The minimum optical phonon frequency and elastic constant C33 given below for 10 crystals that contain phosphorus come from calculations with PET-OMAD-S in UPET 0.3.1. The mean atomic mass needs no calculation, as it follows from the formula alone.

```
crystal             min. optical phonon at Γ (cm⁻¹)  C33 (GPa)  mean atomic mass (u)
HfAlTlP2 (P-4m2)                              50.45       50.8                    94
In3As2P (I-4m2)                               48.87       78.7                    88
Ag3Pb3AsP2 (P-6)                              49.79       91.9                   120
Ga3InSb3P (R3m)                               45.59       96.8                    90
ZnInPTe (R3m)                                 44.01      105.9                    85
AlGa2Sb2P (P3m1)                              40.66      115.0                    73
Ga6SbAs4P (R3)                                51.02      133.9                    73
Al3Ga2BP6 (P3m1)                              52.23      194.7                    35
TaNb4P5 (P-6m2)                               87.73      362.7                    71
Ti3Mo3P4C2 (P-3m1)                            83.04      426.5                    48
```

The elastic constant C33 and the mean atomic mass broadly move in opposite directions: a higher elastic constant C33 usually comes with a lower mean atomic mass. Ag3Pb3AsP2 and HfAlTlP2 run against this tendency. Although the elastic constant C33 of Ag3Pb3AsP2 is higher, 91.9 GPa as against 50.8 GPa, its mean atomic mass (120 u) is higher than that of HfAlTlP2 (94 u). Of all the crystals listed, Ti3Mo3P4C2 has the highest elastic constant C33 (426.5 GPa) and HfAlTlP2 the lowest (50.8 GPa). These calculations do not establish that all the crystals can be made, and some of them exist only on paper.